Calculated effective electron mass and effective hole mass of crystals of space group P3m1

All entries in the table below, the effective electron mass and effective hole mass of 10 crystals of space group P3m1, are results of calculations with LDA performed in CP2K 2026.2. These calculations start from structures previously relaxed with PBE+D3(BJ).

| crystal | electron mass (mₑ) | hole mass (mₑ) |
|---|---|---|
| Mo2TeSe3 | 0.62 | 1.177 |
| Al8Se5S3 | 0.66 | 0.443 |
| Al4TeSe2S | 0.45 | 0.307 |
| Al3Ga5Se6S2 | 0.17 | 0.294 |
| Ga3InSeS3 | 0.14 | 0.278 |
| Ga8Se5S3 | 0.12 | 0.226 |
| GaIn3S4 | 0.12 | 0.210 |
| Ga3InSe3S | 0.09 | 0.174 |
| GaInSeS | 0.09 | 0.172 |
| Ga3In5Se6S2 | 0.07 | 0.120 |

On the whole, the effective electron mass is larger in crystals whose effective hole mass is larger, although not in every case. The tendency breaks down for Mo2TeSe3 and Al8Se5S3: Mo2TeSe3 has the larger effective hole mass of the two (1.177 mₑ against 0.443 mₑ), yet its effective electron mass (0.62 mₑ) is smaller than that of Al8Se5S3 (0.66 mₑ). For the 7 crystals that contain gallium, the effective electron mass averages 0.11 mₑ. The other crystals in the table average 0.58 mₑ.